**Crystals that contain germanium: effective electron mass and band gap**

For 11 crystals that contain germanium, the effective electron mass and band gap were calculated with PBE+D3(BJ) in Quantum ESPRESSO, and the results are collected below. Before these calculations, the structures were relaxed with PBEsol, which is not the method used for the values themselves. Only the mean atomic mass is not a calculated result. It is obtained from the formula.

```
crystal     structure  mean atomic mass (u)  electron mass (mₑ)  band gap (eV)
SiGeO4          F-43m                  27.5               0.494            4.3
Si3GeO8          C2/m                  23.7               0.451            3.9
Mg2SiGeO6          Cm                  24.5               0.418            3.5
Si2GeSnO8       P-4m2                  31.3               0.544            3.4
In2SiGeO7          Cm                  40.2               0.303            2.6
SiGe2SnO8          C2                  35.0               0.538            3.0
MgGeO3           C2/m                  29.0               0.352            2.9
Ga2SiGeO7          Cm                  32.0               0.330            2.9
Si6GeSnO16         C2                  25.7               0.881            4.0
Si3GeO8          P2/m                  23.7               0.465            3.9
Si3Ge3N8           R3                  29.6               0.348            3.0
```

On the whole, the effective electron mass is larger where the band gap is larger, although the rule is not strict. Si3GeO8 (C2/m) and SiGe2SnO8 provide a counterexample. The band gap of Si3GeO8 (C2/m) is larger (3.9 eV against 3.0 eV), but the effective electron mass of Si3GeO8 (C2/m) is smaller (0.451 mₑ against 0.538 mₑ). The largest effective electron mass belongs to Si6GeSnO16 (0.881 mₑ) and the smallest to In2SiGeO7 (0.303 mₑ).